### Table of surface energy and minimum direct gap for films with (001) faces

For 17 films with (001) faces, the surface energy and minimum direct gap were calculated with PBE in VASP 6.6.1 and are given in the table.

| crystal | crystal structure | film | surface energy (J/m²) | minimum direct gap (eV) |
|---|---|---|---|---|
| PbS(001) | rock salt | 15.1 Å | 0.192 | 0.9 |
| CdSb(001) | Pbca | 13.1 Å | 0.239 | 0.5 |
| CaWO4(001) | I4_1/a | 11.5 Å | 0.406 | 3.9 |
| Ga2O3(001) | C2/m | 5.7 Å | 0.672 | 1.3 |
| CoSbS(001) | P2_13 | 11.7 Å | 0.836 | 0.2 |
| MgGeO3(001) | C2/m | 17.8 Å | 0.856 | 2.5 |
| MgF2(001) | rutile | 6.2 Å | 0.878 | 6.2 |
| HfGeO4(001) | I4_1/a | 10.6 Å | 0.898 | 3.7 |
| HfO2(001) | I4_1/amd | 5.3 Å | 1.227 | 3.9 |
| NbNO(001) | P2_1/c | 10.3 Å | 1.270 | 1.7 |
| AlN(001) | rock salt | 12.2 Å | 1.326 | 3.3 |
| SnO2(001) | Pa-3 | 10.3 Å | 1.382 | 0.5 |
| RuP4(001) | P-1 | 18.8 Å | 1.396 | 0.5 |
| Al4SiO8(001) | C2/m | 7.4 Å | 1.490 | 2.3 |
| TiO2(001) | P4_2/mnm | 4.5 Å | 1.880 | 1.4 |
| Sc2AlN3(001) | C2/m | 17.7 Å | 1.885 | 0.9 |
| SiO2(001) | P4_12_12 | 8.8 Å | 1.907 | 3.6 |

Within this table, the minimum direct gap cannot be read from the surface energy. The 3 crystals that contain aluminium have a mean surface energy of 1.567 J/m². The others have a mean surface energy of 1.003 J/m².